For 9 crystals of two elements we list here the formation energies, which were obtained from calculations with PBE, carried out in the unnamed plane-wave code. The mean atomic mass in the table is not a result of the calculations but follows directly from the chemical formula.

| crystal | formation energy (eV/atom) | mean atomic mass (u) |
|---|---|---|
| BeS (rock salt) | −0.51 | 20.5 |
| BeCl2 (Ibam) | −1.48 | 26.6 |
| TiCo (CsCl type) | −0.38 | 53.4 |
| Na3Bi (P6_3/mmc) | −0.39 | 69.5 |
| HfO2 (cotunnite) | −3.32 | 70.2 |
| ScAg (CsCl type) | −0.29 | 76.4 |
| ZrCu (Pm-3m) | −0.12 | 77.4 |
| Sr2Sb (I4/mmm) | −0.87 | 99.0 |
| Hf2Si (I4/mcm) | −0.74 | 128.4 |

In this table the mean atomic mass does not follow the formation energy in any evident manner. The formation energies range from −3.32 eV/atom for HfO2 up to −0.12 eV/atom for ZrCu.